**The maximum gap near the Fermi level and substitution energy of rhodium-doped crystals**

The table below gives the maximum gap near the Fermi level and substitution energy of 7 rhodium-doped crystals, calculated with r2SCAN in VASP.

| crystal | crystal structure | defect | max. gap near the Fermi level (eV) | substitution energy (eV) |
|---|---|---|---|---|
| Si2N2O | Cmc2_1 | Rh-doped, cell of 30 atoms | 2.68 | 7.91 |
| ZrO2 | P2_1/c | Rh-doped, cell of 24 atoms | 1.49 | 9.94 |
| MgO | rock salt | Rh-doped, cell of 54 atoms | 1.17 | 5.98 |
| ZnS | P6_3mc | Rh-doped, cell of 36 atoms | 0.83 | 2.57 |
| GaN | wurtzite | Rh-doped, cell of 36 atoms | 0.57 | 4.86 |
| ZnO | wurtzite | Rh-doped, cell of 36 atoms | 0.39 | 3.91 |
| InN | wurtzite | Rh-doped, cell of 36 atoms | 0.25 | 3.55 |

Of the crystals listed, Rh-doped Si2N2O has the largest maximum gap near the Fermi level (2.68 eV) and Rh-doped InN the smallest maximum gap near the Fermi level (0.25 eV). There is a general tendency for a larger maximum gap near the Fermi level to be accompanied by a higher substitution energy. The tendency does not hold for Rh-doped ZnS and Rh-doped ZnO. Here the crystal with the larger maximum gap near the Fermi level, Rh-doped ZnS (0.83 eV against 0.39 eV), has the lower substitution energy (2.57 eV against 3.91 eV). The mean maximum gap near the Fermi level is 1.43 eV for the 4 crystals that contain oxygen and 0.55 eV for the remainder. All defects are taken to be neutral, with energies referred to exchange of atoms with the pure elements.